**Table of calculated longitudinal speed of sound, minimum optical phonon frequency, formation energy and maximum zone-centre phonon frequency without LO shift: crystals of three elements**

This table gives calculated values, not measured ones: the longitudinal speed of sound, minimum optical phonon frequency, formation energy and maximum zone-centre phonon frequency without LO shift of 12 crystals of three elements, obtained with MACE-MPA-0 in MACE.

```
crystal   structure  longitudinal speed of sound (km/s)  min. optical phonon at Γ (cm⁻¹)  formation energy (eV/atom)  max. phonon at Γ, no LO shift (cm⁻¹)
Ti3CN2         Immm                               10.32                            196.8                      -1.523                                   634
WMoN2         P-3m1                                7.62                            130.5                      -0.312                                   632
Li2PbO3      Cmc2_1                                4.16                             75.7                      -1.541                                   585
CrMoN2         Pmm2                                8.39                            169.8                      -0.395                                   536
Na3TaS4       P-43m                                2.32                             53.8                      -1.081                                   413
Ca3SiO        Pm-3m                                6.61                            102.8                      -1.533                                   336
Y3ScO         Pm-3m                                5.23                            110.9                      -1.186                                   299
AlCo2Sb      Pmn2_1                                5.14                             90.3                      -0.157                                   291
Al2NiAg        R-3m                                4.88                             59.6                      -0.208                                   270
Fe4Co3Pd       Cmmm                                5.88                            111.9                      -0.009                                   261
Fe2Ni9Pt       Cmmm                                5.77                             90.4                      -0.069                                   255
LaAuSe2        Pnnm                                2.87                             29.7                      -1.295                                   215
```

Ti3CN2 has the highest longitudinal speed of sound in the table, at 10.32 km/s, and Na3TaS4 the lowest, at 2.32 km/s. Ranking the crystals by minimum optical phonon frequency and by longitudinal speed of sound gives broadly similar orders, with a higher minimum optical phonon frequency usually meaning a higher longitudinal speed of sound. Li2PbO3 departs from this tendency: its minimum optical phonon frequency is higher than that of Al2NiAg (75.7 cm⁻¹ against 59.6 cm⁻¹), yet its longitudinal speed of sound is lower (4.16 km/s against 4.88 km/s). For the 3 crystals that contain nitrogen, the mean longitudinal speed of sound comes to 8.78 km/s. The remaining crystals average 4.76 km/s.